The table below lists the density of states near the Fermi level, density, volume per atom and Fermi velocity of 12 crystals with the Heusler structure, all calculated with LAK in VASP 6.6.1.

| crystal | DOS within 0.2 eV of the Fermi level (states/eV per atom) | density (g/cm³) | volume per atom (Å³) | mean Fermi velocity (×10⁵ m/s) |
|---|---|---|---|---|
| NbAlW2 | 0.92 | 12.2 | 16.563 | 4.31 |
| TiAlNi2 | 0.83 | 6.2 | 12.964 | 3.13 |
| VAlNi2 | 0.82 | 6.6 | 12.311 | 2.57 |
| ZrAlNi2 | 0.80 | 6.7 | 14.603 | 3.33 |
| HfAlNi2 | 0.69 | 9.4 | 14.227 | 3.83 |
| TiNi2Sn | 0.62 | 8.1 | 14.611 | 3.24 |
| Ni2AgSn | 0.57 | 9.3 | 15.355 | 6.26 |
| TaAlNi2 | 0.56 | 10.0 | 13.546 | 3.67 |
| NbWMo2 | 0.46 | 11.5 | 16.849 | 7.32 |
| MnCo2Si | 0.30 | 7.4 | 11.301 | 5.70 |
| LiMg2Zn | 0.24 | 2.8 | 18.130 | 11.59 |
| LiMg2Ga | 0.24 | 2.8 | 18.344 | 6.82 |

In most cases, a crystal with a larger volume per atom also showed a higher Fermi velocity. One case ran the other way: TiNi2Sn, with the larger volume per atom (14.611 Å³ against 11.301 Å³ for MnCo2Si), had a Fermi velocity of 3.24 ×10⁵ m/s, lower than the 5.70 ×10⁵ m/s of MnCo2Si. The 7 crystals that contain nickel had a mean volume per atom of 13.945 Å³. The others had a mean of 16.237 Å³. At the top of the range for volume per atom stood LiMg2Ga with 18.344 Å³, and at the bottom stood MnCo2Si with 11.301 Å³.